Here are the bulk modulus, Young's modulus and mean nearest-neighbour distance for 9 elemental crystals. All values were calculated with r2SCAN+D3(BJ), using GPAW.

```
crystal,structure,bulk modulus (GPa),Young's modulus (GPa),mean nearest-neighbour distance (Å)
Na,bcc,8.1,8,3.611
Sr,fcc,12.6,15,4.276
Li,bcc,14.0,12,2.973
Li,fcc,14.1,15,3.054
Ca,fcc,18.8,25,3.907
Te,P3_121,23.0,39,2.843
Mg,bcc,40.9,36,3.055
As,R-3m,44.4,78,2.513
Cd,hcp,54.5,62,2.961
```

Looking down the columns, the crystals with the higher bulk modulus usually also have the higher Young's modulus. Compare Li (bcc) and Sr: the bulk modulus is higher for Li (bcc) (14.0 GPa, against 12.6 GPa), but the Young's modulus is lower (12 GPa, against 15 GPa). The Young's modulus ranges from 8 GPa for Na to 78 GPa for As.